Calculations with SevenNet-l3i5 in SevenNet give the minimum optical phonon frequency, bulk modulus, elastic constant C11 and formation energy for the 12 crystals that contain tin in the table below.

```
crystal             min. optical phonon at Γ (cm⁻¹)  bulk modulus (GPa)  C11 (GPa)  formation energy (eV/atom)
ZrSn2PbO6 (P4/mmm)                          −223.16               139.1        209                       −1.47
Ti4Cr2AlSn (R-3m)                             67.41               154.4        181                       −0.21
Zr3GaMo3Sn (R3)                              106.36               150.9        213                       −0.27
TaGeSnC (P3m1)                                55.05                94.5        111                        0.60
Sr3HfSnO7 (I4mm)                              47.60               128.9        256                       −2.79
La2TiSnO6 (R-3)                              −94.87                90.6        189                       −2.79
Li2Sn2C3 (R3m)                                77.63                82.6        136                        0.78
SiGeSn2O6 (R3)                               104.28                34.9        174                       −1.82
ZrGe3Sn4 (P3m1)                               19.66                55.0         63                        0.15
Ge4Sn (I-4m2)                                 37.96                55.8         83                        0.02
Th5Sn3 (P6_3/mcm)                             39.03                65.8        101                       −0.49
Si7Sn5 (P3m1)                                 31.88                58.3         93                        0.18
```

The elastic constant C11 ranges from 63 GPa for ZrGe3Sn4 up to 256 GPa for Sr3HfSnO7. In most of the table, the elastic constant C11 grows with the bulk modulus, so that a higher bulk modulus tends to come with a higher elastic constant C11. One exception: Ti4Cr2AlSn has a higher bulk modulus than Sr3HfSnO7 (154.4 GPa against 128.9 GPa), while its elastic constant C11 is lower (181 GPa against 256 GPa). Likewise, Th5Sn3 has a higher bulk modulus than SiGeSn2O6 (65.8 GPa and 34.9 GPa), while its elastic constant C11 is lower: 101 GPa for Th5Sn3 and 174 GPa for SiGeSn2O6. Splitting the table in two, we find a mean elastic constant C11 of 207 GPa for the 4 crystals that contain oxygen and of 123 GPa for the rest. When you read the phonon frequencies below, look first for negative numbers. By convention these denote imaginary frequencies, which show that the structure in this form is not stable.